Calculated band gap on the k-point mesh, formation energy and volume per atom of crystals that contain vanadium

Calculations with PBE+U, run in VASP 6.6.1, provide the band gap on the k-point mesh, formation energy and volume per atom of the 11 crystals that contain vanadium below. Gaps under 0.1 eV are given as zero. The formula of each crystal fixes its mean atomic mass, so this column is not a calculated result.

| crystal | gap on the k-point mesh (eV) | formation energy (eV/atom) | mean atomic mass (u) | volume per atom (Å³) |
|---|---|---|---|---|
| LiVSi2O6 (C2/c) | 2.37 | -2.98 | 21.00 | 10.83 |
| Li3V2CuO6 (C2/m) | 0.16 | -2.18 | 23.52 | 9.47 |
| LiVCuF6 (P321) | 0.00 | -2.75 | 26.16 | 11.20 |
| NaV4Cr3O12 (P1) | 0.36 | -2.29 | 28.74 | 10.46 |
| VFe2O3F3 (Pmn2_1) | 1.72 | -2.36 | 29.74 | 11.83 |
| Ca3VRuO7 (I4mm) | 0.00 | -2.67 | 32.02 | 12.20 |
| Rb2V6O13 (C2/m) | 0.74 | -2.44 | 32.60 | 13.16 |
| Nb2VO7 (Cm) | 0.86 | -2.86 | 34.87 | 13.87 |
| SrVFeO4 (Cm) | 1.63 | -2.38 | 36.91 | 15.12 |
| Sr3Nb2VO9 (P-3m1) | 0.22 | -3.17 | 42.91 | 13.48 |
| Ba3LuV4O12 (R-3m) | 1.22 | -2.91 | 49.14 | 12.42 |

The volume per atom ranges from 9.47 Å³ for Li3V2CuO6 to 15.12 Å³ for SrVFeO4. In most pairs of crystals, the one with the larger volume per atom also has the higher mean atomic mass. Nb2VO7 runs against this trend. Its volume per atom is larger than that of Ba3LuV4O12 (13.87 Å³ against 12.42 Å³), yet its mean atomic mass is lower (34.87 u against 49.14 u). The volume per atom hardly differs between Ca3VRuO7 and Ba3LuV4O12, at 12.20 Å³ and 12.42 Å³, while the mean atomic mass differs clearly, at 32.02 u and 49.14 u.